Refractive index, Poisson's ratio and formation energy in a set of crystals that contain gallium

All 8 crystals that contain gallium in the table were run with PBEsol in the unnamed plane-wave code, and the columns give refractive index, Poisson's ratio and formation energy.

| crystal | structure | long-wavelength refractive index | Poisson's ratio | formation energy (eV/atom) |
|---|---|---|---|---|
| NbGaF6 | R-3 | 1.497 | 0.2736 | -2.7571 |
| Cs2LiGaH4F2 | C2/m | 1.789 | 0.2578 | -1.1158 |
| Al3GaO6 | R-3 | 1.844 | 0.2454 | -2.7237 |
| Al4GaN5 | R3m | 2.204 | 0.2560 | -1.2734 |
| GaN | zinc blende | 2.451 | 0.2635 | -0.5816 |
| Ga6PN5 | P31m | 2.659 | 0.2628 | -0.4531 |
| Sc2GaIn2N5 | R3m | 3.059 | 0.2755 | -0.7580 |
| Al2Ga2InP5 | Imm2 | 3.120 | 0.2688 | -0.4231 |

In general, a higher refractive index comes with a higher formation energy in this table. Not every crystal follows the trend. For Al3GaO6 the refractive index is 1.844, higher than the 1.789 of Cs2LiGaH4F2, and still its formation energy (-2.7237 eV/atom) is lower than that of Cs2LiGaH4F2 (-1.1158 eV/atom).

Of all entries, Al2Ga2InP5 shows the highest formation energy, -0.4231 eV/atom, and NbGaF6 the lowest, -2.7571 eV/atom. Averaged over the 4 crystals that contain nitrogen, the formation energy is -0.7665 eV/atom, compared with -1.7549 eV/atom for the rest.